### Computed electronic permittivity and Young's modulus for crystals that contain potassium

Each of the 9 crystals that contain potassium below is given with its electronic permittivity and Young's modulus. These were calculated with PBE in VASP.

```json
[
  {"crystal": "KCl", "structure": "rock salt", "electronic relative permittivity": 2.3, "Young's modulus (GPa)": 23.3},
  {"crystal": "K2BiSbO6", "structure": "R3", "electronic relative permittivity": 3.8, "Young's modulus (GPa)": 69.2},
  {"crystal": "KSrBr3", "structure": "P4/mbm", "electronic relative permittivity": 2.7, "Young's modulus (GPa)": 18.4},
  {"crystal": "KLaHf2O6", "structure": "Fm-3m", "electronic relative permittivity": 4.9, "Young's modulus (GPa)": 242.3},
  {"crystal": "RbKHfCl6", "structure": "F-43m", "electronic relative permittivity": 2.8, "Young's modulus (GPa)": 14.0},
  {"crystal": "CsKICl", "structure": "R3m", "electronic relative permittivity": 2.6, "Young's modulus (GPa)": 14.3},
  {"crystal": "KAuSeO6", "structure": "P312", "electronic relative permittivity": 5.1, "Young's modulus (GPa)": 68.2},
  {"crystal": "KNaLi2Se2", "structure": "P4mm", "electronic relative permittivity": 4.3, "Young's modulus (GPa)": 34.2},
  {"crystal": "KNaNbSbO6", "structure": "F-43m", "electronic relative permittivity": 4.8, "Young's modulus (GPa)": 270.3}
]
```

The electronic permittivity is highest for KAuSeO6 (5.1) and lowest for KCl (2.3). In general, the higher the electronic permittivity, the higher the Young's modulus. RbKHfCl6 and KCl go against this. The electronic permittivity of RbKHfCl6 is higher, 2.8 against 2.3. Yet its Young's modulus is lower, 14.0 GPa against 23.3 GPa.

Such calculations leave open whether the crystals can be made. Some of them have not gone beyond paper.